# Table of bulk modulus and effective electron mass for crystals of four elements

For 7 crystals of four elements, the bulk modulus and effective electron mass were computed with revPBE+D3(BJ), using CP2K. The results are given in the table.

```
crystal      structure  bulk modulus (GPa)  electron mass (mₑ)
CsLiBrCl        P4/nmm                  16               0.402
Mg2GeSnO6           R3                 151               0.303
Cs2Li2BrCl3      P-4m2                  17               0.415
Cs2Li2Br3Cl       P4mm                  15               0.384
SrHgPBr           Pmm2                  25               0.302
SiGeSn2O8         P2/m                 171               0.203
Zn2Cd3SeS4         R3m                  62               0.128
```

Crystals with a higher bulk modulus mostly have a smaller effective electron mass, though this is a tendency and not a strict rule. Compare Cs2Li2BrCl3 with Cs2Li2Br3Cl. Although Cs2Li2BrCl3 has the higher bulk modulus (17 GPa versus 15 GPa), its effective electron mass of 0.415 mₑ is larger than the 0.384 mₑ of Cs2Li2Br3Cl. SiGeSn2O8 has the highest bulk modulus in the table (171 GPa), and Cs2Li2Br3Cl the lowest (15 GPa). Of the crystals in the table, 4 contain bromine. Their mean bulk modulus is 18 GPa, while the others average 128 GPa.